Transverse speed of sound and Young's modulus for crystals that contain molybdenum

Given below: transverse speed of sound and Young's modulus of 14 crystals that contain molybdenum. All values were calculated with PET-OMAD-S, using UPET 0.3.1.

\begin{tabular}{lrr}
\hline
crystal & transverse speed of sound (km/s) & Young's modulus (GPa) \\
\hline
CaMgMo2N6 (Cm) & 3.329 & 116.4 \\
MoP2 (C2/m) & 4.157 & 264.5 \\
Re3MoO12 (P4/mmm) & 4.407 & 327.1 \\
WMoO5 (Amm2) & 3.417 & 205.9 \\
TaReMoP3 (P-6) & 3.153 & 275.2 \\
TiMoSi2 (P-6m2) & 3.416 & 174.7 \\
W2MoSi4Ge2 (Fmm2) & 4.013 & 369.4 \\
Al4RuMo (Cmmm) & 3.121 & 152.4 \\
ReMo (CsCl type) & 2.389 & 244.0 \\
Zr2WMoSi4Ge4 (Pmc2\_1) & 3.407 & 225.5 \\
TaMo2CN2 (P-6m2) & 4.202 & 495.5 \\
Mo2SbAs (P-6m2) & 3.031 & 219.3 \\
VMo2B6 (R-3m) & 5.238 & 447.9 \\
AlRh2Mo (P4/mmm) & 3.570 & 322.2 \\
\hline
\end{tabular}

The Young's modulus is highest for TaMo2CN2 (495.5 GPa) and lowest for CaMgMo2N6 (116.4 GPa). In most cases, the crystal with the higher transverse speed of sound also has the higher Young's modulus. Counterexample: CaMgMo2N6 and ReMo. Transverse speed of sound: 3.329 km/s and 2.389 km/s. Young's modulus: 116.4 GPa and 244.0 GPa. So CaMgMo2N6 has the higher transverse speed of sound and yet the lower Young's modulus. Similar transverse speed of sound, different Young's modulus: MoP2 has 4.157 km/s and 264.5 GPa, TaMo2CN2 has 4.202 km/s and 495.5 GPa. Whether each of these crystals can actually be made is not established by the calculations, and some are known only on paper.